## Computed energy above the bulk, layer spacing and mean nearest-neighbour distance across sheets that contain zirconium

Calculations with PET-OMat-S+D3(BJ) in UPET 0.3.1 provided the energy above the bulk, layer spacing and mean nearest-neighbour distance of 10 sheets that contain zirconium, which are summarized in the table below.

| crystal | form | energy above the bulk (J/m²) | layer spacing (Å) | mean nearest-neighbour distance (Å) |
|---|---|---|---|---|
| ZrGeTe4 | 2 layers | 0.550 | 7.886 | 2.750 |
| Zr3TiSe8 | 2 layers | 0.402 | 7.624 | 2.559 |
| ZrCl2 | 5 layers | 0.330 | 6.454 | 2.597 |
| ZrHf2Se6 | 3 layers | 0.457 | 6.066 | 2.670 |
| Zr2Se3S | 2 layers | 0.448 | 5.996 | 2.622 |
| ZrSnSe2S2 | 2 layers | 0.387 | 5.940 | 2.596 |
| ZrHf2SeS5 | 2 layers | 0.430 | 5.819 | 2.551 |
| Zr3HfS8 | 2 layers | 0.433 | 5.734 | 2.548 |
| ZrS2 | 3 layers | 0.438 | 5.719 | 2.559 |
| ZrHfO4 | 2 layers | 0.455 | 4.587 | 2.102 |

There is a general tendency for the layer spacing to be larger in crystals whose mean nearest-neighbour distance is larger. An exception is found in Zr2Se3S and Zr3TiSe8. The mean nearest-neighbour distance is 2.622 Å for Zr2Se3S and 2.559 Å for Zr3TiSe8, so Zr2Se3S has the larger mean nearest-neighbour distance, while its layer spacing, 5.996 Å, is smaller than that of Zr3TiSe8, 7.624 Å.